Here we collect the density and volume per atom of 19 crystals of space group Pm that contain nitrogen. The values come from calculations with r2SCAN, run in VASP.

| crystal | density (g/cm³) | volume per atom (Å³) |
|---|---|---|
| Nb2WCN2 | 9.976 | 11.365 |
| YScBN3 | 4.008 | 12.891 |
| NbMo3C2N2 | 8.579 | 10.471 |
| Al3Ga2In3N8 | 5.633 | 12.470 |
| TaNbN2 | 10.956 | 11.438 |
| Al2Ga2SbN3 | 4.990 | 14.858 |
| Al3GaPN3 | 3.661 | 12.681 |
| NbW2CN2 | 12.368 | 11.202 |
| Zr3Hf5C2N6 | 11.057 | 11.960 |
| AlGaIn2As2N2 | 5.541 | 18.887 |
| Al3P2N | 2.639 | 16.454 |
| AlIn2BN4 | 5.903 | 11.373 |
| Hf2Nb2CN3 | 10.883 | 11.383 |
| ScAl3In4N8 | 5.384 | 13.441 |
| Zr2CN | 6.881 | 12.578 |
| ZrSi3Ge2N8 | 4.259 | 12.054 |
| V2WCN2 | 9.022 | 9.993 |
| Ta2WCN2 | 14.274 | 11.357 |
| SiGe3Sn2N8 | 5.304 | 13.315 |

Crystals with a higher density mostly have a smaller volume per atom. AlGaIn2As2N2 and Al3GaPN3 break the pattern. The density is 5.541 g/cm³ for AlGaIn2As2N2 and 3.661 g/cm³ for Al3GaPN3. The volume per atom is 18.887 Å³ for AlGaIn2As2N2 and 12.681 Å³ for Al3GaPN3, so that of AlGaIn2As2N2 is larger. The mean atomic mass of AlGaIn2As2N2 is 63.03 u, against 27.96 u for Al3GaPN3. This explains why AlGaIn2As2N2 is the denser of the two, even with its larger volume per atom. Along V2WCN2 9.022 g/cm³, Nb2WCN2 9.976 g/cm³, Ta2WCN2 14.274 g/cm³, only one element is replaced, each time by the next one down its group. Each step raises the density.